Films that contain bismuth compared by mean nearest-neighbour distance and surface energy

Below you will find 14 films that contain bismuth, each with its mean nearest-neighbour distance and surface energy. These numbers were calculated, not measured: the method is PET-OMat-S, and the program is UPET.

```
crystal            crystal structure    film  mean nearest-neighbour distance (Å)  surface energy (J/m²)
Zr6GeBi2(10-10)                P-62m   6.6 Å                               2.8407                    1.1
VMnBi2(11-20)                  P-3m1   6.3 Å                               2.7873                    0.8
ThBi2(100)                    P4/nmm  11.3 Å                               3.2314                    0.8
La2BiN(100)                   P4/nmm   7.2 Å                               2.5822                    0.7
In2Ni3Bi2(001)                  C2/m  10.2 Å                               2.5977                    0.7
LiPd2Bi(110)                  P4/mmm   7.2 Å                               2.7371                    0.5
PdBi2(100)                    I4/mmm   5.0 Å                               2.8885                    0.5
PdBiSb(100)                      P-1   8.0 Å                               2.7333                    0.5
Sr2Ca2Bi2O(100)                 Imm2   4.8 Å                               2.7128                    0.5
Al3GaBiAs3(11-20)                R3m   8.3 Å                               2.5080                    0.5
LuBi(001)                  rock salt  18.4 Å                               3.0892                    0.4
Al2BiAs(11-20)                   R3m   6.4 Å                               2.5501                    0.4
FeBiI(100)                    Pmn2_1   3.7 Å                               2.5868                    0.3
InBi(110)                zinc blende  19.4 Å                               2.9623                    0.2
```

The mean nearest-neighbour distance runs from 2.5080 Å for Al3GaBiAs3(11-20) up to 3.2314 Å for ThBi2(100). The mean nearest-neighbour distance does not follow the surface energy in any clear way for these crystals.